Bulk modulus and transverse speed of sound of crystals of space group P1

We calculated the bulk modulus and transverse speed of sound of 8 crystals of space group P1. The method was SevenNet-l3i5, and the program was SevenNet.

```
crystal        bulk modulus (GPa)  transverse speed of sound (km/s)
AlAgTeS                     45.91                               1.8
La9Pd4Pt2                   46.03                               0.8
Ga2CuAgTe2SeS               49.14                               1.8
Al2GaInSbN3                 62.13                               2.2
Ca4Zr4S11O                  64.32                               3.0
Li4AlGa3O8                  85.19                               3.6
YScIn2N4                   164.95                               3.6
Zr3HfO8                    179.71                               3.5
```

The table shows a trend. When the bulk modulus is higher, the transverse speed of sound is mostly higher too. Among the departures from this tendency is Zr3HfO8. Its bulk modulus of 179.71 GPa exceeds the 85.19 GPa of Li4AlGa3O8, whereas its transverse speed of sound (3.5 km/s) is lower than the 3.6 km/s found for Li4AlGa3O8. The mean transverse speed of sound is 3.4 km/s for the 3 crystals that contain oxygen, and 2.0 km/s for the rest.

A calculated result does not mean the crystal can be made. Some of the crystals here are known only on paper.